The table lists the volume per atom and density of 14 crystals that contain cadmium, calculated with PET-OMat-S in UPET. Mean atomic mass follows from the formula alone and is not a result of the calculations.

| crystal | mean atomic mass (u) | volume per atom (Å³) | density (g/cm³) |
|---|---|---|---|
| HfCdO3 (Pnma) | 67.8 | 12.743 | 8.832 |
| CdSn2Pb3TeSe5 (Cmmm) | 124.5 | 29.180 | 7.084 |
| MnCd2 (P4/mmm) | 93.3 | 22.382 | 6.919 |
| Cd4TeS3 (Pm-3m) | 84.2 | 23.075 | 6.058 |
| Zn4CdTe5 (Cm) | 101.2 | 30.868 | 5.444 |
| MgZnCd2O4 (P3m1) | 47.3 | 14.616 | 5.375 |
| Mg2CdO3 (P-3m1) | 34.8 | 10.968 | 5.274 |
| CaZnCd2O4 (Pm) | 49.3 | 15.988 | 5.119 |
| Ga2CdSe4 (I-4) | 81.1 | 27.105 | 4.969 |
| Cd4SeS3 (Pm) | 78.1 | 27.069 | 4.791 |
| Sc2CdSe4 (spinel) | 74.0 | 26.166 | 4.698 |
| Mg4CdO5 (Immm) | 29.0 | 10.552 | 4.558 |
| Mg4CdO5 (Cm) | 29.0 | 13.092 | 3.674 |
| Mg6InCd (P-6m2) | 46.6 | 22.251 | 3.480 |

- Crystals with larger volumes per atom mostly have higher mean atomic masses as well.
- Compare Cd4SeS3 and MnCd2. With 27.069 Å³, the volume per atom of Cd4SeS3 is larger than the 22.382 Å³ of MnCd2, yet its mean atomic mass, 78.1 u, is lower than 93.3 u.
- Averaged over the 6 crystals that contain oxygen, the volume per atom is 12.993 Å³. For the remaining crystals it is 26.012 Å³.